## Table of band gaps for crystals of space group I4_1/amd

What follows is a table of band gaps for 13 crystals of space group I4_1/amd, computed with GPAW at the PBE0@PBE level. The geometries come from an earlier relaxation with PBEsol and were kept as they were for the present calculations. The column with the mean atomic mass is taken from the formula of each crystal rather than from the calculations.

```
crystal	mean atomic mass (u)	band gap (eV)
SiO2	20.0	8.948
HfSiO4	45.1	8.186
MgWO4	45.4	6.878
TaGaO4	52.4	6.470
TaBO4	42.6	6.314
NbBO4	28.0	5.562
GeO2	34.9	4.915
SnSiO4	35.1	4.877
TaBiO4	75.7	4.650
MgZnO2	30.4	4.504
SnO2	50.2	3.964
AgCl	71.7	3.840
NbBS4	38.7	2.021
```

In this table, the mean atomic mass and the band gap show no clear relation to each other. In the series SiO2 8.948 eV, GeO2 4.915 eV, SnO2 3.964 eV, where only one element changes as it moves down its group, the band gap falls at every step. The band gap is largest for SiO2, with 8.948 eV, and smallest for NbBS4, with 2.021 eV. Taken together, the 3 crystals in the table that contain silicon reach a mean band gap of 7.337 eV, while the others average 4.912 eV.